## Table of Debye temperature, Poisson's ratio and formation energy for crystals that contain aluminium

The table below gives the Debye temperature, Poisson's ratio and formation energy of 6 crystals that contain aluminium, all calculated with r2SCAN in the unnamed code.

| crystal | elastic Debye temperature (K) | Poisson's ratio | formation energy (eV/atom) |
|---|---|---|---|
| Sc4AlInN6 (Cmmm) | 808.77 | 0.2098 | -1.591 |
| Al6SbAsP4 (C222) | 462.05 | 0.2587 | -0.610 |
| AlIn2AsP2 (Cm) | 331.23 | 0.2766 | -0.482 |
| AlP (NiAs type) | 565.96 | 0.2905 | -0.438 |
| AlInSbAs (P3m1) | 267.71 | 0.2749 | -0.347 |
| Al2Co (antifluorite) | 490.41 | 0.3091 | -0.199 |

There is a general tendency for the Poisson's ratio to be higher in crystals with a higher formation energy. Compared with AlIn2AsP2, AlInSbAs has the higher formation energy (-0.347 eV/atom against -0.482 eV/atom) and yet the lower Poisson's ratio (0.2749 against 0.2766). Of the crystals listed, Al2Co has the highest Poisson's ratio, at 0.3091, and Sc4AlInN6 the lowest, at 0.2098. Averaged over the 3 crystals that contain indium, the Poisson's ratio is 0.2538. The remaining crystals average 0.2861.